Results for crystals that contain hydrogen, elastic constant C33 and transverse speed of sound

For 19 crystals that contain hydrogen, the elastic constant C33 and transverse speed of sound were computed with PET-MAD-S 1.6 in UPET. The table shows them.

```
crystal     structure  C33 (GPa)  transverse speed of sound (km/s)
MoH2         fluorite        329                               3.8
GaH2F          P4/mmm        302                               3.8
Ba2Hf2H3N3      P-4m2        182                               3.0
ZrHfH4           R-3m        174                               1.7
YZrHCl            R3m        165                               2.8
MgH2           rutile        129                               4.9
Sr2AsH         P4/mmm         94                               2.7
Sr2BiH         P4/mmm         73                               2.2
Li4AsH         I4_1/a         72                               2.8
Ba2ZnH6        I4/mmm         64                               2.5
K2SnPbH6       P4/mmm         64                               1.9
SrAgHSe        P4/nmm         59                               2.1
Sr2ZnH6        I4/mmm         56                               2.6
BaPH              R3m         51                               2.4
BaAsH             R3m         47                               2.1
Na2HCl           R-3m         43                               2.7
BaSbH             R3m         38                               1.8
Rb4HCl3        P4/mmm         37                               1.9
KHBr2          I4/mcm         17                               1.6
```

The elastic constant C33 ranges from 17 GPa for KHBr2 to 329 GPa for MoH2. There is a tendency for the elastic constant C33 to be higher in crystals whose transverse speed of sound is higher. Na2HCl and ZrHfH4 go against this. The transverse speed of sound of Na2HCl is higher (2.7 km/s against 1.7 km/s), but its elastic constant C33 is lower (43 GPa against 174 GPa).